### Calculated outward shift of the neighbours, maximum gap near the Fermi level and maximum shift of a host atom for a set of point defects in crystals that contain oxygen

Using r2SCAN within the unnamed code, we calculated the outward shift of the neighbours, maximum gap near the Fermi level and maximum shift of a host atom of 8 point defects in crystals that contain oxygen. The results are collected in the table.

```
crystal    crystal structure                                            defect  mean outward shift of neighbours (Å)  max. gap near the Fermi level (eV)  max. shift of a host atom (Å)
HfTi2VO8                  Pm        Ti vacancy (site 1 of 2), cell of 23 atoms                                  0.19                                0.56                          0.431
Na6S5O                  P31m         S vacancy (site 2 of 3), cell of 35 atoms                                 -1.28                                1.64                          1.285
Cd2GeSnO6                 R3                      Ge vacancy, cell of 39 atoms                                  0.12                                1.66                          0.612
CaMo2PbO8                I-4         O vacancy (site 2 of 2), cell of 23 atoms                                  0.02                                1.81                          0.277
PdN2O6                     –  O vacancy (site 1 of 3), sheet, cell of 35 atoms                                  0.02                                1.99                          0.135
Ga2O3                   C2/m        Ga vacancy (6-fold site), cell of 29 atoms                                  0.19                                2.18                          0.386
Si3SnO8                 C2/m        Si vacancy (site 2 of 2), cell of 47 atoms                                  0.11                                3.76                          0.242
LiAlO2              P4_12_12                      Li vacancy, cell of 31 atoms                                  0.13                                5.35                          0.145
```

The data indicate an inverse tendency: where the maximum gap near the Fermi level is larger, the maximum shift of a host atom is mostly smaller. A counterexample is given by the Si vacancy in Si3SnO8 and the O vacancy in PdN2O6. With a maximum gap near the Fermi level of 3.76 eV, the Si vacancy in Si3SnO8 exceeds the O vacancy in PdN2O6 (1.99 eV) in this respect, but its maximum shift of a host atom, 0.242 Å, is larger than the 0.135 Å found for the O vacancy in PdN2O6.